For 11 crystals that contain aluminium, we calculated the elastic constant C13 and Poisson's ratio with EAM in LAMMPS, and the results are gathered in the table below.

| crystal | structure | C13 (GPa) | Poisson's ratio |
|---|---|---|---|
| AlCoPt2 | R3m | 143.7 | 0.36 |
| Al2Cu4Pt | R3m | 63.7 | 0.36 |
| Zr3Al3NiCu2 | P-62m | 107.4 | 0.38 |
| Al2Cu | I4/mcm | 96.3 | 0.32 |
| Ti2Al3 | R-3m | 47.0 | 0.36 |
| Al4Pt | I4/mmm | 80.0 | 0.33 |
| Al3CoNi | R3m | 58.6 | 0.29 |
| Al3Cu | P-3m1 | 58.2 | 0.35 |
| TiAl2Ag | R3m | 58.1 | 0.37 |
| Al2CoAg | R3m | 77.7 | 0.34 |
| TiAl2Cu | R3m | 50.7 | 0.33 |

If we compare the Poisson's ratio with the elastic constant C13, no consistent pattern appears for these crystals. For the 3 crystals that contain titanium, the mean elastic constant C13 comes to 51.9 GPa. The remaining crystals average 85.7 GPa.